Crystals that contain sulfur: mean nearest-neighbour distance, band gap, formation energy and density from calculation

Using CP2K 2026.2 at the LDA level, the mean nearest-neighbour distance, band gap, formation energy and density were worked out for 10 crystals that contain sulfur, as the table shows.

\begin{tabular}{lrrrrr}
\hline
crystal & structure & mean nearest-neighbour distance (Å) & band gap (eV) & formation energy (eV/atom) & density (g/cm³) \\
\hline
AlAgS2 & I-42d & 2.3040 & 1.8 & -0.879 & 4.10 \\
TiSn3Te3SeS4 & Cm & 2.5762 & 0.0 & -0.491 & 5.31 \\
MgPbSeS & Pmm2 & 2.5773 & 0.3 & -0.718 & 4.86 \\
Cd5TeS4 & I4/m & 2.6303 & 0.0 & -0.494 & 6.48 \\
CsKSI3Br3 & R3m & 2.8249 & 0.3 & -1.123 & 4.56 \\
Mg3Se2S & Imm2 & 2.4853 & 2.4 & -1.258 & 2.95 \\
Sn4TeSe6S & Cm & 2.6918 & 0.0 & -0.295 & 6.13 \\
Pb6SeS5 & P-3m1 & 2.9133 & 0.0 & -0.598 & 8.24 \\
Cd2Hg2SeS3 & P3m1 & 2.5322 & 0.0 & -0.441 & 6.55 \\
Zr2CdHgS6 & R32 & 2.4719 & 0.7 & -1.119 & 5.31 \\
\hline
\end{tabular}

The highest density belonged to Pb6SeS5 (8.24 g/cm³), the lowest to Mg3Se2S (2.95 g/cm³). Broadly, the crystals with the larger band gaps were those with the lower densities. One exception was Zr2CdHgS6 compared with MgPbSeS. Its band gap was larger, at 0.7 eV versus 0.3 eV, but its density, at 5.31 g/cm³, was higher than the 4.86 g/cm³ of MgPbSeS.

As usual with LDA, the volumes were probably a little too small and the densities a little too high.